**Calculated minimum direct gaps for crystals that contain oxygen**

This table covers 11 crystals that contain oxygen. Its columns hold the minimum direct gaps, which we obtain from PBEsol calculations in Quantum ESPRESSO 7.5. Before these calculations, we relax the crystal structures with PBE. The formula gives the mean atomic mass directly, independent of the calculations.

| crystal | structure | minimum direct gap (eV) | mean atomic mass (u) |
|---|---|---|---|
| GeSn3O8 | R-3 | 0.6 | 46.4 |
| SrAl2SnO6 | R32 | 0.7 | 35.6 |
| TiSiO4 | Cmmm | 1.0 | 23.3 |
| KLaSn2O6 | P4/mmm | 1.6 | 51.1 |
| HfSn3O8 | R-3 | 1.7 | 55.2 |
| HfSiSn2O8 | C2/m | 2.0 | 47.7 |
| AlInO3 | R3m | 2.2 | 38.0 |
| Li7AgO4 | R-3m | 2.6 | 18.4 |
| CdCO3 | R-3c | 3.5 | 34.5 |
| BaCaHf2O6 | P4/mmm | 3.9 | 63.0 |
| Zr3HfO8 | Pmm2 | 4.2 | 48.3 |

The minimum direct gap is largest for Zr3HfO8 and smallest for GeSn3O8: 4.2 eV against 0.6 eV. The minimum direct gap does not follow the mean atomic mass in any clear way across these crystals. If we take the 5 crystals that contain tin, their minimum direct gap averages 1.3 eV. The rest average 2.9 eV.